**Calculated Fermi velocity and volume per atom across crystals of space group P-3m1**

The values of Fermi velocity and volume per atom in the table come from LDA calculations in Quantum ESPRESSO on 8 crystals of space group P-3m1. Unlike the other columns, the mean atomic mass depends only on the formula.

| crystal | mean Fermi velocity (×10⁵ m/s) | volume per atom (Å³) | mean atomic mass (u) |
|---|---|---|---|
| B2PN | 9.9 | 7.5 | 16.65 |
| TaMo2 | 7.6 | 15.6 | 124.28 |
| TaMoC2 | 4.0 | 10.7 | 75.23 |
| TaMoN2 | 6.3 | 10.0 | 76.23 |
| SnP | 5.0 | 24.1 | 74.84 |
| IrRu | 5.5 | 13.5 | 146.64 |
| VMoC2 | 3.2 | 9.5 | 42.73 |
| TaAl | 4.2 | 16.5 | 103.97 |

Sorting by the Fermi velocity leaves the volume per atom without any clear pattern.